### Mean nearest-neighbour distance, elastic constant C13 and density for a set of crystals of space group P4mm

The table below lists the mean nearest-neighbour distance, elastic constant C13 and density of 9 crystals of space group P4mm, calculated with PET-OMAD-S in UPET 0.3.1.

```
crystal,mean nearest-neighbour distance (Å),C13 (GPa),density (g/cm³)
CsSc2AsC,2.55,12.56,3.623
KTi2PC,2.31,18.54,2.745
BaHg2AsP,2.78,27.43,7.272
BaMg2AsP,2.68,29.78,3.397
Zn2PbSbP,2.67,40.84,6.632
InCuSn,2.89,52.39,8.066
TiTaV2Ge2,2.56,103.35,8.915
AlAg2Ru2As,2.49,107.21,8.838
Hf2Zn3Rh3,2.70,114.38,11.683
```

As a rule, the density tends to be higher where the elastic constant C13 is higher. Compare KTi2PC and CsSc2AsC: KTi2PC has a higher elastic constant C13, 18.54 GPa against 12.56 GPa, and still its density of 2.745 g/cm³ is lower than the 3.623 g/cm³ of CsSc2AsC. The elastic constant C13 ranges from 12.56 GPa for CsSc2AsC to 114.38 GPa for Hf2Zn3Rh3. If we take only the 4 crystals that contain phosphorus, the mean elastic constant C13 is 29.15 GPa, compared with 77.98 GPa for the remaining ones.